Calculated Young's modulus and longitudinal speed of sound for crystals of space group C2/m

For 14 crystals of space group C2/m I calculated the Young's modulus and longitudinal speed of sound with MACE-MPA-0, using MACE, and collected the results below.

```
crystal,Young's modulus (GPa),longitudinal speed of sound (km/s)
Ti4CrMoN6,302,8.09
HfTi5N6,376,8.00
Co4Ni,284,6.34
Nb2Mo3,228,6.34
TaNb3N4,218,6.30
Hf4SnO10,282,6.24
Ta3Nb4P7,197,5.69
Al4Cu,54,5.47
TaNbRe2,328,5.42
Fe2Ni3Pt3,199,4.73
LaNbSn2O6,98,4.73
Ge4TeSeS2,79,4.38
Pt4SiGe,96,3.63
Cu3Au5Sn8,52,3.14
```

As a rule, though with exceptions, the longitudinal speed of sound is higher where the Young's modulus is higher. This does not hold for TaNbRe2 and Nb2Mo3, though: the Young's modulus of TaNbRe2 is higher (328 GPa compared with 228 GPa), yet its longitudinal speed of sound is lower than that of Nb2Mo3 (5.42 km/s compared with 6.34 km/s). Fe2Ni3Pt3 and Al4Cu are another exception: Fe2Ni3Pt3 has the higher Young's modulus (199 GPa against 54 GPa), yet its longitudinal speed of sound is lower (4.73 km/s against 5.47 km/s). Averaged over the 3 crystals that contain nitrogen, the longitudinal speed of sound is 7.46 km/s. For the rest it is 5.10 km/s. Of all the crystals here, Cu3Au5Sn8 has the lowest longitudinal speed of sound, 3.14 km/s, and Ti4CrMoN6 the highest, 8.09 km/s.